The table below lists the mean nearest-neighbour distance, density of states at the Fermi level and net spin moment per atom of 6 films that contain iron, calculated with PBE in the unnamed code.

```
crystal        crystal structure                     film  mean nearest-neighbour distance (Å)  DOS at the Fermi level (states/eV per atom)  net moment per atom (μB)
Fe2Co3Ru(110)                  –  12 Å, Ru at the surface                                2.440                                         0.78                       2.1
Fe3Co2Pt(010)               Cmmm                   17.5 Å                                2.495                                         0.91                       2.1
MnFe2Co3(110)                  –  12 Å, Mn at the surface                                2.420                                         0.57                       2.3
FeCo(110)                      –  12 Å, Fe at the surface                                2.429                                         0.59                       2.3
TiFe2Co3(110)                  –  12 Å, Ti at the surface                                2.433                                         0.63                       1.5
FeO(101)                P4_2/mmc                    7.4 Å                                1.885                                         0.71                       1.5
```

There is a general tendency for the mean nearest-neighbour distance to be larger in crystals whose density of states at the Fermi level is higher. FeO(101) and FeCo(110) run against this tendency. FeO(101) has the higher density of states at the Fermi level of the two (0.71 states/eV per atom against 0.59 states/eV per atom), yet its mean nearest-neighbour distance is smaller (1.885 Å against 2.429 Å). Of the crystals in the table, Fe3Co2Pt(010) has the highest density of states at the Fermi level (0.91 states/eV per atom) and MnFe2Co3(110) the lowest (0.57 states/eV per atom).